This screening covered 18 films that contain silicon. Their mean nearest-neighbour distance, work function, surface energy and density of states near the Fermi level were computed with PBEsol in the unnamed plane-wave code and are collected in the table.

| crystal | crystal structure | film | mean nearest-neighbour distance (Å) | work function (eV) | surface energy (J/m²) | DOS within 0.2 eV of the Fermi level (states/eV per atom) |
|---|---|---|---|---|---|---|
| ZrTiCoSi2(100) | I-4m2 | 3.8 Å | 2.4104 | 3.7 | 1.9 | 1.0 |
| CaMgSi2Ge2(11-20) | R3m | 5.8 Å | 2.5530 | 3.8 | 0.9 | 0.5 |
| Zr2SiC(010) | Pmc2_1 | 10.1 Å | 2.3290 | 3.9 | 2.2 | 0.5 |
| HfTiSi2Ge2(110) | F222 | 8.6 Å | 2.5444 | 4.1 | 2.1 | 0.6 |
| CoCuSi2(010) | Pmc2_1 | 5.6 Å | 2.2991 | 4.1 | 1.9 | 0.6 |
| HfTiSi3Ge(100) | C2 | 6.4 Å | 2.5771 | 4.2 | 1.9 | 0.6 |
| TiSiGe(110) | Fdd2 | 10.6 Å | 2.5520 | 4.3 | 1.8 | 0.5 |
| ThOs2Si2(100) | I4/mmm | 6.3 Å | 2.5177 | 4.4 | 2.6 | 0.9 |
| NbSi2(11-20) | P6_422 | 4.0 Å | 2.5258 | 4.4 | 2.3 | 0.6 |
| NbWSi2C4(11-20) | P3m1 | 4.7 Å | 1.8904 | 4.4 | 2.2 | 0.3 |
| W2MoSi4Ge2(100) | Fmm2 | 9.2 Å | 2.5410 | 4.5 | 2.3 | 0.6 |
| Si7Pb(11-20) | R3m | 9.9 Å | 2.3723 | 4.5 | 1.2 | 0.3 |
| NbSiAs(100) | P4/nmm | 5.2 Å | 2.5670 | 4.6 | 2.2 | 0.8 |
| Ni2SiGe(001) | P2_1 | 13.8 Å | 2.3074 | 4.6 | 1.0 | 0.4 |
| WSiGe(100) | I4mm | 8.1 Å | 2.5770 | 4.9 | 2.5 | 0.5 |
| CoSi2(110) | fluorite | 7.5 Å | 2.2859 | 5.0 | 2.0 | 0.6 |
| PtSi(100) | Pnma | 13.9 Å | 2.3936 | 5.1 | 1.7 | 0.3 |
| Co3Si(0001) | P6_3/mmc | 5.9 Å | 2.3802 | 5.1 | 2.5 | 1.8 |

At the two ends of the mean nearest-neighbour distance range stand HfTiSi3Ge(100), at the top with 2.5771 Å, and NbWSi2C4(11-20), at the bottom with 1.8904 Å. We see no consistent pattern linking density of states near the Fermi level to mean nearest-neighbour distance among these crystals.